Films with (10-10) faces: density of states near the Fermi level and work function

Below are 7 films with (10-10) faces with their density of states near the Fermi level and work function. All values are calculated: LDA, run in CP2K. The structures were relaxed beforehand with PBEsol.

| crystal | crystal structure | film | DOS within 0.2 eV of the Fermi level (states/eV per atom) | work function (eV) |
|---|---|---|---|---|
| Cs5Na2Y7(10-10) | – | 8 Å, Na at the surface | 1.412 | 2.259 |
| Zr3C2N(10-10) | P6_322 | 4.9 Å | 0.577 | 3.478 |
| Ti(10-10) | hcp | 10.1 Å | 1.618 | 3.912 |
| CuSn(10-10) | NiAs type | 7.1 Å | 0.509 | 4.473 |
| NiBi(10-10) | NiAs type | 7.1 Å | 0.944 | 4.545 |
| CoNiSi4(10-10) | R-3m | 6.5 Å | 0.519 | 4.982 |
| MnZnSe2(10-10) | P-3m1 | 9.8 Å | 0.221 | 5.037 |

Of all entries, Ti(10-10) has the highest density of states near the Fermi level (1.618 states/eV per atom) and MnZnSe2(10-10) the lowest (0.221 states/eV per atom). Crystals with a higher density of states near the Fermi level mostly have a smaller work function. Ti(10-10) and Cs5Na2Y7(10-10) go against this. Ti(10-10) has the higher density of states near the Fermi level (1.618 states/eV per atom against 1.412 states/eV per atom), yet its work function is larger: 3.912 eV against 2.259 eV.